### Computed Debye temperature and mean nearest-neighbour distance for crystals of space group Pmmm

The table lists 11 crystals of space group Pmmm with their Debye temperature and mean nearest-neighbour distance. All values were calculated with PBEsol in the unnamed plane-wave code.

```
crystal        elastic Debye temperature (K)  mean nearest-neighbour distance (Å)
Co2Cu2AgAuSn2                          291.0                               2.6405
Ca3GeSe4                               320.5                               2.8808
MnInNiRh                               368.1                               2.6548
MnGaNiRh                               411.2                               2.5428
Al4NiPtIrRu                            420.7                               2.5344
MnAlNiRh                               436.3                               2.5281
VNi4Mo                                 492.5                               2.4860
CoNiRu2                                536.1                               2.5515
Ta3MoC4                                605.6                               2.1986
Sr2ScMnO5F                             606.3                               2.0693
Ti3NbN4                                871.1                               2.1030
```

The Debye temperature is highest for Ti3NbN4 (871.1 K) and lowest for Co2Cu2AgAuSn2 (291.0 K). The mean nearest-neighbour distance and the Debye temperature tend to move in opposite directions. A larger mean nearest-neighbour distance usually comes with a lower Debye temperature. CoNiRu2 and Al4NiPtIrRu break the tendency. With 2.5515 Å, CoNiRu2 has a larger mean nearest-neighbour distance than Al4NiPtIrRu, which has 2.5344 Å. Yet the Debye temperature of CoNiRu2, 536.1 K, is higher than that of Al4NiPtIrRu, 420.7 K.